Below are calculated mean nearest-neighbour distance and Debye temperature for 9 crystals that contain phosphorus. The values come from AM05 calculations run in VASP 6.6.1.

```
crystal,structure,mean nearest-neighbour distance (Å),elastic Debye temperature (K)
In4Sb3P,P-43m,2.690,214
In3Sb2P,Imm2,2.650,221
LaP,rock salt,2.991,326
GaP,wurtzite,2.353,434
HfPN3,Amm2,1.728,468
TiP,rock salt,2.461,604
TiPN3,Amm2,1.699,654
B3PN2,Imm2,1.640,1449
B3PN2,I-4m2,1.668,1452
```

The largest mean nearest-neighbour distance belongs to LaP and the smallest mean nearest-neighbour distance to B3PN2 (Imm2). Across the table, the Debye temperature largely falls as the mean nearest-neighbour distance rises. Compare LaP and In4Sb3P: mean nearest-neighbour distance 2.991 Å and 2.690 Å, Debye temperature 326 K and 214 K. Despite the larger mean nearest-neighbour distance, LaP has the higher Debye temperature. TiPN3 and B3PN2 (I-4m2) have nearly the same mean nearest-neighbour distance (1.699 Å and 1.668 Å) but clearly different Debye temperatures (654 K and 1452 K).